The mean nearest-neighbour distance and density given here for 16 crystals that contain rhenium are results of SevenNet-l3i5 calculations run in SevenNet 0.13.0.

```
crystal    structure  mean nearest-neighbour distance (Å)  density (g/cm³)
AgReO4        I4_1/a                               1.8882             6.54
HfRe2       P6_3/mmc                               2.7557            17.49
TaReSb2O8        I-4                               1.9687             7.86
Ni2ReSi      Heusler                               2.5167            11.22
ReMoS6          P4/m                               2.2263             4.66
RuRe            R-3m                               2.7272            16.44
Sr2ScReO6      Fm-3m                               2.1605             6.28
ReMoTeO9        Amm2                               1.8456             4.86
UReB4           Cmmm                               1.9842            12.57
AgRe4         I4/mmm                               2.7143            17.98
ReWO6         P4/mmm                               1.9071             6.90
AuReO4        I4_1/a                               1.8792             8.12
Co2ReGe      Heusler                               2.5369            12.44
Ni2ReSn      Heusler                               2.6380            12.41
Fe2Re       P6_3/mmc                               2.4334            14.02
ReMoP2         P-3m1                               2.4267             9.89
```

As a tendency, the mean nearest-neighbour distance increases with the density. An exception appears when AuReO4 is compared with ReMoS6. With a density of 8.12 g/cm³ against 4.66 g/cm³, AuReO4 has the higher density, while its mean nearest-neighbour distance (1.8792 Å) is smaller than that of ReMoS6 (2.2263 Å).

UReB4 and Ni2ReSi also depart from the tendency. Although UReB4 has the higher density of the two (12.57 g/cm³ against 11.22 g/cm³), its mean nearest-neighbour distance of 1.9842 Å is smaller than the 2.5167 Å found for Ni2ReSi. The largest mean nearest-neighbour distance in the table belongs to HfRe2, at 2.7557 Å, and the smallest to ReMoTeO9, at 1.8456 Å. With a density of 12.57 g/cm³, UReB4 is close to Co2ReGe at 12.44 g/cm³. The mean nearest-neighbour distance of UReB4, 1.9842 Å, differs clearly from the 2.5369 Å of Co2ReGe.